The gap between filled and empty levels and maximum atomic spin moment of 8 point defects in crystals that contain mercury in this table come from HSE06@PBE calculations in GPAW. Before these calculations, each structure was relaxed with PBE.

```json
[
  {"crystal": "BaHgGeSe4", "crystal structure": "Ama2", "defect": "B-doped, cell of 28 atoms", "gap between filled and empty levels (eV)": 0.794, "max. spin moment of an atom (μB)": 0.189},
  {"crystal": "Cd2HgCl6", "crystal structure": "–", "defect": "Cd vacancy, sheet, cell of 26 atoms", "gap between filled and empty levels (eV)": 0.860, "max. spin moment of an atom (μB)": 0.145},
  {"crystal": "HgS", "crystal structure": "P3_221", "defect": "Sb-doped, cell of 24 atoms", "gap between filled and empty levels (eV)": 0.866, "max. spin moment of an atom (μB)": 0.256},
  {"crystal": "AlInHgSe2S2", "crystal structure": "C2", "defect": "In vacancy, cell of 34 atoms", "gap between filled and empty levels (eV)": 1.355, "max. spin moment of an atom (μB)": 0.241},
  {"crystal": "Li2HgI4", "crystal structure": "P-42m", "defect": "Hg vacancy, cell of 27 atoms", "gap between filled and empty levels (eV)": 1.470, "max. spin moment of an atom (μB)": 0.244},
  {"crystal": "MgHgF4", "crystal structure": "Cmmm", "defect": "S-doped, −0.8% biaxial strain in the (100) plane, cell of 24 atoms", "gap between filled and empty levels (eV)": 1.808, "max. spin moment of an atom (μB)": 0.434},
  {"crystal": "HgSO4", "crystal structure": "–", "defect": "Au-doped, sheet, cell of 24 atoms", "gap between filled and empty levels (eV)": 1.934, "max. spin moment of an atom (μB)": 0.450},
  {"crystal": "CsHgF3", "crystal structure": "P4/mmm", "defect": "H interstitial, +2% biaxial strain in the (001) plane, cell of 31 atoms", "gap between filled and empty levels (eV)": 2.359, "max. spin moment of an atom (μB)": 0.249}
]
```

The gap between filled and empty levels is largest for the H interstitial in CsHgF3, at 2.359 eV, and smallest for B-doped BaHgGeSe4, at 0.794 eV. A larger gap between filled and empty levels is mostly found in crystals whose maximum atomic spin moment is larger.

The trend fails for Sb-doped HgS against the Hg vacancy in Li2HgI4. Maximum atomic spin moment: 0.256 μB and 0.244 μB. Gap between filled and empty levels: 0.866 eV and 1.470 eV. So Sb-doped HgS has the larger maximum atomic spin moment, yet its gap between filled and empty levels is smaller. A further exception: S-doped MgHgF4 has a larger maximum atomic spin moment than the H interstitial in CsHgF3, 0.434 μB against 0.249 μB, but its gap between filled and empty levels is smaller, 1.808 eV against 2.359 eV.